Calculations with PET-OMat-S in UPET gave the volume per atom, shear modulus and bulk modulus of 11 crystals of three elements. The table shows the results. Unlike the other columns, the mean atomic mass is not computed. It is fixed by the formula.

| crystal | structure | volume per atom (Å³) | mean atomic mass (u) | shear modulus (GPa) | bulk modulus (GPa) |
|---|---|---|---|---|---|
| ScTiB4 | Immm | 9.269 | 22.68 | 227.0 | 208 |
| CaMg3H8 | Immm | 11.506 | 10.09 | 20.5 | 44 |
| Ni2CuPt | P-6m2 | 12.556 | 94.00 | 72.7 | 193 |
| Fe2CoPd | Cmmm | 12.724 | 69.26 | 50.8 | 170 |
| CaZrC4 | C2/m | 13.088 | 29.89 | 44.6 | 102 |
| Li3MgAg4 | Im-3m | 16.864 | 59.58 | 12.9 | 46 |
| In3NiCu | P3m1 | 18.936 | 93.34 | 31.6 | 75 |
| Al3AsP2 | I-4m2 | 21.720 | 36.30 | 43.9 | 77 |
| GaInP2 | P-4m2 | 23.560 | 61.62 | 37.7 | 67 |
| Ba2SiGe3 | C222_1 | 28.195 | 86.77 | 19.5 | 39 |
| Ga3InSb4 | I-42m | 31.556 | 101.38 | 24.1 | 42 |

In most cases, a higher shear modulus comes with a higher bulk modulus. Ga3InSb4 and Li3MgAg4 break the pattern. The shear modulus is 24.1 GPa for Ga3InSb4 and 12.9 GPa for Li3MgAg4. The bulk modulus is 42 GPa for Ga3InSb4 and 46 GPa for Li3MgAg4, so that of Ga3InSb4 is lower.